Computed maximum gap near the Fermi level and maximum atomic spin moment for point defects in crystals that contain chlorine

The following table gives the maximum gap near the Fermi level and maximum atomic spin moment for 8 point defects in crystals that contain chlorine. Every entry is the result of an r2SCAN calculation performed with GPAW. I did not relax the structures with the method used for the properties but beforehand, with PBEsol.

| crystal | crystal structure | defect | max. gap near the Fermi level (eV) | max. spin moment of an atom (μB) |
|---|---|---|---|---|
| CsCl | CsCl type | Cl vacancy, cell of 31 atoms | 4.6 | 0.01 |
| NaCl | rock salt | Cl vacancy, cell of 53 atoms | 4.4 | 0.01 |
| AlH6ClO4 | C2/c | Cu interstitial, cell of 49 atoms | 1.1 | 0.19 |
| AlGaCl6 | – | Pb-doped, sheet, cell of 32 atoms | 2.8 | 0.21 |
| Li5AgCl6 | P-3m1 | Se-doped, cell of 48 atoms | 3.3 | 0.31 |
| Cs2PdCl4 | P4/mmm | Cl vacancy, cell of 27 atoms | 1.7 | 0.64 |
| LiCl | rock salt | Pt-doped, cell of 32 atoms | 1.7 | 0.71 |
| CsNiCl3 | P6_3/mmc | Cs interstitial, cell of 31 atoms | 1.0 | 1.59 |

Of the crystals in the table, the Cl vacancy in CsCl has the largest maximum gap near the Fermi level, 4.6 eV, and the Cs interstitial in CsNiCl3 the smallest, 1.0 eV. By and large, maximum atomic spin moment and maximum gap near the Fermi level run against each other in this table. I note an exception in Se-doped Li5AgCl6 and the Cu interstitial in AlH6ClO4. Although Se-doped Li5AgCl6 has a larger maximum atomic spin moment (0.31 μB) than the Cu interstitial in AlH6ClO4 (0.19 μB), its maximum gap near the Fermi level of 3.3 eV is larger than the 1.1 eV found for the Cu interstitial in AlH6ClO4.